For this numerical experiment the surface energy and mean nearest-neighbour distance of 10 films that contain indium were calculated with MACE-MPA-0+D3(BJ), using MACE 0.3.16, and the results are collected in the following table.

| crystal | crystal structure | film | surface energy (J/m²) | mean nearest-neighbour distance (Å) |
|---|---|---|---|---|
| InSb(110) | zinc blende | 9.4 Å | 0.57 | 2.820 |
| InS(010) | Pnnm | 16.0 Å | 0.84 | 2.559 |
| Al3GaIn2N6(10-10) | P31m | 9.9 Å | 1.84 | 1.911 |
| InCdSbS(11-20) | R3m | 6.6 Å | 0.50 | 2.593 |
| Ga2InAs2P(100) | Imm2 | 8.1 Å | 0.77 | 2.435 |
| In2AsP(11-20) | P3m1 | 8.6 Å | 0.65 | 2.560 |
| AlInO3(10-10) | P6_3/mmc | 11.3 Å | 1.26 | 1.920 |
| ScInO3(100) | C2/m | 17.2 Å | 1.20 | 2.067 |
| In2O3(100) | Pbcn | 8.0 Å | 1.40 | 2.108 |
| In5Sb2As3(11-20) | R3m | 4.4 Å | 0.53 | 2.657 |

A general tendency emerges from the data, in that a lower surface energy is usually found in crystals with a larger mean nearest-neighbour distance. One pair that departs from this trend is InSb(110) and InCdSbS(11-20). Although the mean nearest-neighbour distance of InSb(110) is larger (2.820 Å compared with 2.593 Å), its surface energy of 0.57 J/m² is higher than the 0.50 J/m² found for InCdSbS(11-20).